Calculated maximum gap near the Fermi level and maximum atomic spin moment of point defects in crystals that contain zinc

For 12 point defects in crystals that contain zinc, the table gives maximum gap near the Fermi level and maximum atomic spin moment. The values come from HSE03 calculations that I run in VASP. For the structures, I rely on relaxations done with r2SCAN before the present calculations.

```
crystal      crystal structure                                      defect  max. gap near the Fermi level (eV)  max. spin moment of an atom (μB)
MgZn2O3                   P3m1                                     16.7% N                                 0.2                             0.700
TiZn2O4                 P4_322                  Sb-doped, cell of 28 atoms                                 3.0                             0.594
MgZnO2                    P3m1                                     8.33% N                                 1.2                             0.531
ZnCdO2                    P3m1  Zn vacancy (site 1 of 2), cell of 31 atoms                                 0.3                             0.487
MgZnMo2O8                   P2                   V-doped, cell of 24 atoms                                 2.7                             0.326
Mg2ZnCd2Te5                 Cm  Cd vacancy (site 1 of 2), cell of 29 atoms                                 1.7                             0.323
Mg2ZnO3                 P2_1/m                Zn vacancy, cell of 23 atoms                                 4.3                             0.308
Mg2Zn2Se3S                P3m1                   P-doped, cell of 32 atoms                                 2.3                             0.279
ZnHgSeS                   P3m1                  Cu-doped, cell of 36 atoms                                 0.6                             0.261
ZnCd5O6                  P-3m1  Cd vacancy (site 1 of 3), cell of 35 atoms                                 0.7                             0.205
MgZnSe2                   P3m1                   P-doped, cell of 36 atoms                                 2.2                             0.168
Ba2ZnAsN                P2_1/m                  Al-doped, cell of 40 atoms                                 0.9                             0.017
```

- Al-doped Ba2ZnAsN has the smallest maximum atomic spin moment, 0.017 μB, and MgZn2O3 with 16.7% N the largest, 0.700 μB.
- The maximum atomic spin moment tells you little about the maximum gap near the Fermi level here. The two show no clear link in this table.
- Of the crystals in the table, 7 contain oxygen. Their mean maximum atomic spin moment is 0.450 μB, against 0.210 μB for the others.